# Computed values of lattice parameter a and density for crystals of space group P-31c that contain oxygen

Quantum ESPRESSO 7.5 calculations at the PBEsol level were carried out for 8 crystals of space group P-31c that contain oxygen, and the resulting lattice parameter a and density are tabulated below.

```
crystal  a (Å)  density (g/cm³)
Sn6O     5.879              7.5
Si6O     5.084              3.4
Mo3O     4.974              9.7
Ru3O     4.630             10.9
Pb6O     6.076             11.3
Ge6O     5.319              6.5
W3O      5.113             17.6
Cr3O     4.541              7.2
```

No clear relation between the density and the lattice parameter a is apparent in this table. Among the crystals listed, Pb6O has the largest lattice parameter a, at 6.076 Å, and Cr3O the smallest, at 4.541 Å. Along Si6O 5.084 Å, Ge6O 5.319 Å, Sn6O 5.879 Å, Pb6O 6.076 Å, where only one element changes down a group of the periodic table, the lattice parameter a increases steadily.